## Calculated defect formation energy and density of states near the Fermi level of point defects in crystals that contain antimony

I ran LDA calculations in CP2K for 6 point defects in crystals that contain antimony, and the table below gives the defect formation energy and density of states near the Fermi level that came out of them.

```json
[
  {"crystal": "In2SbP", "crystal structure": "P3m1", "defect": "P-on-In antisite (next to 1 P and 3 Sb), cell of 36 atoms", "defect formation energy (eV)": 1.5, "DOS within 0.4 eV of the Fermi level (states/eV per atom)": 0.2},
  {"crystal": "BiSb3Te6", "crystal structure": "Cm", "defect": "Sb interstitial, cell of 31 atoms", "defect formation energy (eV)": 1.5, "DOS within 0.4 eV of the Fermi level (states/eV per atom)": 0.3},
  {"crystal": "ZrGeSb", "crystal structure": "P4/nmm", "defect": "Zr interstitial, cell of 25 atoms", "defect formation energy (eV)": 1.8, "DOS within 0.4 eV of the Fermi level (states/eV per atom)": 0.3},
  {"crystal": "GaGe2SbTe5", "crystal structure": "P3m1", "defect": "Te vacancy (next to 3 Ga), cell of 35 atoms", "defect formation energy (eV)": 1.1, "DOS within 0.4 eV of the Fermi level (states/eV per atom)": 0.3},
  {"crystal": "GaIn2Sb3", "crystal structure": "P3m1", "defect": "In vacancy (site 2 of 2), cell of 23 atoms", "defect formation energy (eV)": 2.1, "DOS within 0.4 eV of the Fermi level (states/eV per atom)": 0.4},
  {"crystal": "TiSb2", "crystal structure": "I4/mcm", "defect": "Ti vacancy, cell of 23 atoms", "defect formation energy (eV)": 2.1, "DOS within 0.4 eV of the Fermi level (states/eV per atom)": 0.5}
]
```

The density of states near the Fermi level follows the defect formation energy fairly well, in the sense that crystals whose defect formation energy is higher mostly have a higher density of states near the Fermi level too. An example that does not follow the pattern is the P-on-In antisite in In2SbP, whose defect formation energy of 1.5 eV exceeds the 1.1 eV of the Te vacancy in GaGe2SbTe5, while the density of states near the Fermi level of the P-on-In antisite in In2SbP (0.2 states/eV per atom) is lower than that of the Te vacancy in GaGe2SbTe5 (0.3 states/eV per atom). The defects are all neutral, and their energies refer to atoms exchanged with the pure elements.